### Computed elastic constant C44, bulk modulus and Young's modulus for crystals of four elements

The elastic constant C44, bulk modulus and Young's modulus of 13 crystals of four elements were computed with SevenNet-0. SevenNet was used for all runs, and the table shows the results.

```
crystal             C44 (GPa)  bulk modulus (GPa)  Young's modulus (GPa)
LiTl2FeF6 (P-3m1)        1.12                26.6                  14.78
Cs2TiPCl (P-6m2)         6.05                20.7                  18.33
AlAgRhRu (F-43m)        18.03               165.2                  36.08
AlGa3In2P6 (P3m1)       24.53                68.2                  75.46
Al2GaBAs4 (P3m1)        26.91                67.4                  77.20
ZrHfCd2O6 (P4/mmm)      28.80               149.2                 133.51
Zn2In2CdO6 (R3m)        30.99               127.0                  95.82
In2CdSnO6 (P-6m2)       40.27               118.9                  53.48
TaPb2BiO6 (R-3)         46.29               111.1                 101.34
Al4NiRhIr2 (P4mm)       55.17               185.2                  97.43
TaMnAlPt (F-43m)        68.25               186.8                  78.57
YScAl2O6 (R3)           90.50               172.7                 236.11
MgAl4CuO8 (F-43m)      103.05               179.0                 191.31
```

As a tendency, the bulk modulus is higher in crystals whose elastic constant C44 is higher. An exception to the trend: TaPb2BiO6 has a higher elastic constant C44 than AlAgRhRu (46.29 GPa against 18.03 GPa), but a lower bulk modulus (111.1 GPa against 165.2 GPa). In2CdSnO6 and ZrHfCd2O6 form one more exception. The elastic constant C44 is higher for In2CdSnO6 (40.27 GPa) than for ZrHfCd2O6 (28.80 GPa). The bulk modulus, however, is lower for In2CdSnO6. It is 118.9 GPa, compared with 149.2 GPa for ZrHfCd2O6. Of the crystals in the table, 7 contain aluminium. They average 146.4 GPa in bulk modulus. The remaining crystals average 92.2 GPa. Calculations of this kind do not tell us whether each crystal can be made. Some of them exist only on paper.